Each of the 11 point defects in crystals that contain tungsten in the table has been treated with r2SCAN in VASP, and the outward shift of the neighbours and density of states near the Fermi level given there are the results of these calculations.

```
crystal	crystal structure	defect	mean outward shift of neighbours (Å)	DOS within 0.4 eV of the Fermi level (states/eV per atom)
TiIr2WO8	Cmm2	O vacancy (site 2 of 4), cell of 23 atoms	-0.36	0.102
TiTaWN3	P3m1	W-on-Ti antisite, cell of 24 atoms	-0.01	0.195
WB2	P6_3/mmc	B vacancy (site 1 of 3), cell of 47 atoms	0.01	0.285
TaWO4	Cmmm	W-on-Ta antisite, cell of 24 atoms	0.02	0.302
NbAl6W	Cmmm	Al-on-Nb antisite, cell of 32 atoms	-0.02	0.316
TaW6Mo	R-3m	Mo-on-W antisite (next to 3 Mo, 1 Ta and 4 W), cell of 32 atoms	0.00	0.365
W7Mo	P-4m2	W-on-Mo antisite, cell of 32 atoms	0.00	0.393
TaWMo2N4	P2/m	W-on-Mo antisite (site 1 of 2), cell of 32 atoms	-0.02	0.413
W	bcc	W vacancy, cell of 31 atoms	-0.02	0.430
RuWO4	Cmmm	Ru-on-W antisite, cell of 24 atoms	0.05	0.451
CuPt2W	P4/mmm	W-on-Cu antisite, cell of 32 atoms	-0.01	0.513
```

Across these crystals, density of states near the Fermi level and outward shift of the neighbours appear to vary independently of one another. Of the crystals listed, the W-on-Cu antisite in CuPt2W has the highest density of states near the Fermi level, at 0.513 states/eV per atom, and the O vacancy in TiIr2WO8 the lowest, at 0.102 states/eV per atom.